### Elastic constant C11, minimum optical phonon frequency, Poisson's ratio and shear modulus computed for a set of crystals that contain mercury

This table collects calculated elastic constant C11, minimum optical phonon frequency, Poisson's ratio and shear modulus for 14 crystals that contain mercury, obtained with SevenNet-0 in SevenNet.

| crystal | structure | C11 (GPa) | min. optical phonon at Γ (cm⁻¹) | Poisson's ratio | shear modulus (GPa) |
|---|---|---|---|---|---|
| GaHgSn2O6 | R3 | 224.7 | 66 | 0.339 | 41.94 |
| Cd4HgO5 | I4/m | 170.5 | 74 | 0.368 | 37.01 |
| Zn3CdHgS5 | R3m | 92.4 | 25 | 0.347 | 20.67 |
| Zn7HgTe2S6 | P3m1 | 84.7 | 20 | 0.351 | 19.36 |
| Ba3Mg2HgB3O9F3 | R3 | 100.6 | 15 | 0.377 | 18.91 |
| LaAl3Hg | I4mm | 85.5 | 47 | 0.418 | 12.72 |
| ZnCd2HgTe4 | P3m1 | 48.7 | 21 | 0.367 | 10.31 |
| NaCuHg | P-6m2 | 57.7 | 43 | 0.314 | 10.10 |
| MgHgTeSe | P3m1 | 47.4 | 34 | 0.382 | 9.84 |
| Ag2HgGeSe4 | I-42m | 51.3 | 17 | 0.408 | 8.78 |
| Ag2HgSiTe4 | I-42m | 44.3 | 25 | 0.399 | 8.26 |
| Hg4TeSe3 | P3m1 | 47.8 | 15 | 0.411 | 7.44 |
| LuHgSn | half-Heusler | 67.5 | 95 | 0.472 | 3.71 |
| MgHgBi | half-Heusler | 47.5 | 74 | 0.464 | 3.27 |

In general, the shear modulus is lower where the Poisson's ratio is higher. An exception appears when Cd4HgO5 is compared with NaCuHg. With a Poisson's ratio of 0.368 against 0.314, Cd4HgO5 has the higher Poisson's ratio, while its shear modulus (37.01 GPa) is higher than that of NaCuHg (10.10 GPa). Averaged over the 3 crystals that contain zinc, the Poisson's ratio is 0.355. The remaining crystals average 0.396.